### Results for point defects in crystals that contain oxygen: gap between filled and empty levels, defect formation energy and maximum shift of a host atom

We calculated gap between filled and empty levels, defect formation energy and maximum shift of a host atom for 16 point defects in crystals that contain oxygen with r2SCAN+rVV10 in the unnamed code, and the results are collected in the table below.

| crystal | crystal structure | defect | gap between filled and empty levels (eV) | defect formation energy (eV) | max. shift of a host atom (Å) |
|---|---|---|---|---|---|
| LaY3O6 | P3m1 | Y vacancy (site 2 of 3), cell of 29 atoms | 0.18 | 14.32 | 0.60 |
| Y2Mn2O7 | Fd-3m | Mn vacancy, cell of 43 atoms | 0.00 | 12.47 | 0.15 |
| TiO2 | Fd-3m | Ti vacancy, cell of 23 atoms | 0.00 | 9.02 | 0.05 |
| BaAg2O2 | I4_1/amd | Ba vacancy, cell of 29 atoms | 0.02 | 7.24 | 0.47 |
| MgO | rock salt | Li interstitial, cell of 55 atoms | 0.00 | 5.93 | 0.23 |
| ScNbPb2O6 | Amm2 | O vacancy (next to 1 Nb), cell of 29 atoms | 0.46 | 5.63 | 0.69 |
| Ba2ZrTiO6 | P4mm | Cu interstitial, cell of 31 atoms | 0.00 | 4.88 | 0.46 |
| ZrHf3O8 | P-4m2 | Zr interstitial, cell of 49 atoms | 1.13 | 3.66 | 0.20 |
| HgO | Pnma | Hg interstitial, cell of 33 atoms | 0.61 | 2.64 | 0.75 |
| CrO3 | Ama2 | Cr vacancy, cell of 31 atoms | 0.89 | 2.55 | 1.02 |
| MgZn2O3 | Cm | Zn-on-Mg antisite (site 2 of 2), cell of 36 atoms | 1.83 | 2.46 | 0.02 |
| Li2VAlO4 | Pmmn | Li vacancy, cell of 31 atoms | 0.00 | 2.18 | 0.14 |
| Na7Al3O8 | P-1 | Li interstitial, cell of 37 atoms | 0.00 | 1.31 | 1.44 |
| WO3 | P4/nmm | Cu interstitial, cell of 33 atoms | 0.00 | 1.25 | 0.06 |
| Na2O | antifluorite | Na vacancy, cell of 47 atoms | 0.00 | 0.71 | 0.21 |
| Mg2ZnCdO4 | P4/mmm | Cd-on-Zn antisite, cell of 32 atoms | 1.00 | 0.58 | 0.12 |

The Li interstitial in Na7Al3O8 comes out on top for maximum shift of a host atom with 1.44 Å, while the Zn-on-Mg antisite in MgZn2O3 sits at the bottom with 0.02 Å. We could not find any clear link between defect formation energy and maximum shift of a host atom in these results. The defects are neutral, and their energies are for atoms exchanged with the pure elements.